For 7 elemental crystals, the table gives the elastic constant C44 and Fermi velocity calculated with r2SCAN+D4 in VASP.

```
crystal  structure  C44 (GPa)  mean Fermi velocity (×10⁵ m/s)
Bi           Pm-3m          7                           17.92
Si           Pm-3m         18                           13.80
Al             fcc         54                           15.41
K              bcc          3                            8.89
Ca             fcc         18                            4.55
Sb           Pm-3m         13                           16.71
Ba             bcc          9                            4.02
```

With 54 GPa, Al has the highest elastic constant C44 listed, while K has the lowest at 3 GPa. No clear relation between elastic constant C44 and Fermi velocity can be seen in this table.